## A table of crystals that contain titanium: density of states near the Fermi level, volume per atom and maximum zone-centre phonon frequency without LO shift

Here are 10 crystals that contain titanium, each with its density of states near the Fermi level, volume per atom and maximum zone-centre phonon frequency without LO shift as calculated using optB88-vdW in SIESTA.

```
crystal,DOS within 0.2 eV of the Fermi level (states/eV per atom),volume per atom (Å³),"max. phonon at Γ, no LO shift (cm⁻¹)"
TiNbAl6 (Cmmm),0.332,16.250,370
TiMoCN (P4/mmm),0.551,10.171,578
TiZnNi2 (Pmmm),0.813,12.598,298
ZrTiCN (P4/mmm),0.312,11.394,634
Ti2Co (antifluorite),0.988,16.068,267
HfTiCN (P4/mmm),0.299,11.148,634
TiPd (Pmma),1.246,15.623,244
TiC (rock salt),0.148,10.250,508
TiCo (CsCl type),1.206,13.074,206
TiTaN2 (Imm2),0.681,10.429,595
```

TiPd has the highest density of states near the Fermi level in the table, 1.246 states/eV per atom, and TiC the lowest density of states near the Fermi level, 0.148 states/eV per atom. The maximum zone-centre phonon frequency without LO shift and the density of states near the Fermi level pull in opposite directions for most of these crystals, a higher maximum zone-centre phonon frequency without LO shift generally coming with a lower density of states near the Fermi level. The trend is not without exceptions. The maximum zone-centre phonon frequency without LO shift of ZrTiCN is higher than that of TiC, 634 cm⁻¹ compared with 508 cm⁻¹, but the density of states near the Fermi level of ZrTiCN is higher: 0.312 states/eV per atom against 0.148 states/eV per atom. Averaged over the 4 crystals that contain carbon, the density of states near the Fermi level is 0.328 states/eV per atom. For the others, it is 0.878 states/eV per atom.